Below are 14 crystals of space group Amm2 with their formation energy and density, all computed at the PBE+D3 level using CP2K.

| crystal | formation energy (eV/atom) | density (g/cm³) |
|---|---|---|
| AlB5As6 | 0.4769 | 3.74 |
| AlB5P6 | 0.0706 | 2.13 |
| AlCuTe2 | -0.0659 | 5.75 |
| CuBiS2 | -0.1965 | 6.94 |
| Ga3InAs4 | -0.3146 | 5.21 |
| Ga3InN4 | -0.3659 | 6.19 |
| Al4SbAs3 | -0.3905 | 3.80 |
| Ga3InP4 | -0.4110 | 4.23 |
| Cd7HgTe2Se6 | -0.4996 | 5.84 |
| Cd4SeS3 | -0.6895 | 4.91 |
| ZnCd3SeS3 | -0.7298 | 4.83 |
| KInCu2O4 | -0.8243 | 5.35 |
| NaInCu2O4 | -0.9225 | 5.65 |
| AlB5N6 | -1.0603 | 2.27 |

Of all entries, AlB5As6 has the highest formation energy, at 0.4769 eV/atom, and AlB5N6 the lowest, at -1.0603 eV/atom. No clear link between formation energy and density appears in these data. Along the series Ga3InN4 -0.3659 eV/atom, Ga3InP4 -0.4110 eV/atom, Ga3InAs4 -0.3146 eV/atom, the formation energy goes up at some steps and down at others. Mean formation energy: -0.0761 eV/atom for the 3 crystals that contain arsenic, -0.5177 eV/atom for the others.